# Crystals that contain tin: formation energy and density

For 12 crystals that contain tin, formation energy and density were computed at the PBEsol level using SIESTA 5.4.2 and are summarized in the table.

| crystal | structure | formation energy (eV/atom) | density (g/cm³) |
|---|---|---|---|
| K2SnF4 | I4/mmm | −2.59 | 3.113 |
| BaTiSnPbO6 | P4_2/mmc | −2.42 | 7.639 |
| ZnSn3O4 | P-1 | −1.25 | 5.798 |
| La3Ag4Sn4 | Immm | −0.61 | 8.119 |
| Cd2SnTeSe2 | Imm2 | −0.41 | 6.865 |
| Si2GeSn3N8 | Pm | −0.34 | 5.252 |
| Au3Pd3Sn2 | Pm | −0.29 | 13.814 |
| PtSn4 | Ccce | −0.28 | 9.325 |
| MgSnAs2 | Ima2 | −0.12 | 5.413 |
| CoAuSn8 | C222 | −0.08 | 8.487 |
| MgIn2Sn | Cmmm | −0.07 | 6.256 |
| SiSn | CsCl type | 0.40 | 5.836 |

No clear relation between formation energy and density is apparent in this set. The density ranges from 3.113 g/cm³ for K2SnF4 to 13.814 g/cm³ for Au3Pd3Sn2.